## Films that contain titanium: ionisation energy, electron affinity and minimum direct gap

The table lists ionisation energy, electron affinity and minimum direct gap for 8 films that contain titanium. All values were calculated with PBE+U in SIESTA. The crystal structures had been relaxed with a different method, PBE, before these calculations.

| crystal | crystal structure | film | ionisation energy (eV) | electron affinity (eV) | minimum direct gap (eV) |
|---|---|---|---|---|---|
| Sr2HfTiO6(100) | I4/m | 5.7 Å | 4.941 | 1.2 | 3.790 |
| Mg2Ti3O8(100) | C2/m | 14.6 Å | 5.679 | 2.7 | 3.053 |
| HfTiO4(100) | C2/m | 12.2 Å | 5.358 | 3.0 | 2.465 |
| ZrTiO4(100) | Pmn2_1 | 3.9 Å | 7.266 | 3.0 | 4.258 |
| SrTiO3(100) | I4/mcm | 8.3 Å | 5.792 | 3.0 | 2.748 |
| TiZnO3(010) | Pna2_1 | 5.1 Å | 6.373 | 3.2 | 3.214 |
| MgTiO3(100) | C2/m | 19.0 Å | 7.316 | 3.7 | 3.782 |
| TiGe2O6(001) | C2 | 17.6 Å | 8.019 | 4.1 | 3.873 |

Where the ionisation energy is higher, the electron affinity is usually larger as well. Against this trend, the electron affinity of Mg2Ti3O8(100) (2.7 eV) is smaller than that of HfTiO4(100) (3.0 eV), even though the ionisation energy of Mg2Ti3O8(100) (5.679 eV) is higher than that of HfTiO4(100) (5.358 eV).